**Crystals that contain caesium: band gap and density**

Below you'll find the band gap and density of 7 crystals that contain caesium. Everything was calculated in Quantum ESPRESSO 7.5 at the PBEsol level.

```
crystal              band gap (eV)  density (g/cm³)
CsRbPb2Br6 (Pmn2_1)            2.7            5.190
CsNaPb2Br6 (P4/mmm)            1.5            4.337
Cs2ClF (P4/mbm)                4.8            4.326
CsInS2 (R-3m)                  1.9            4.953
Cs3GaCl6 (Fm-3m)               3.7            3.346
CsPbBr3 (Pnma)                 2.8            5.252
Cs2BaSnI6 (P4/m)               1.5            4.303
```

- Of all the crystals listed, CsPbBr3 comes out with the highest density, 5.252 g/cm³, while Cs3GaCl6 has the lowest, 3.346 g/cm³.
- There's no obvious trend connecting density with band gap in these data.
- With density at 4.337 g/cm³ and 4.326 g/cm³, CsNaPb2Br6 and Cs2ClF are practically twins there, but not in band gap, where they have 1.5 eV and 4.8 eV.
- The 3 crystals that contain lead have a mean density of 4.926 g/cm³, the rest 4.232 g/cm³.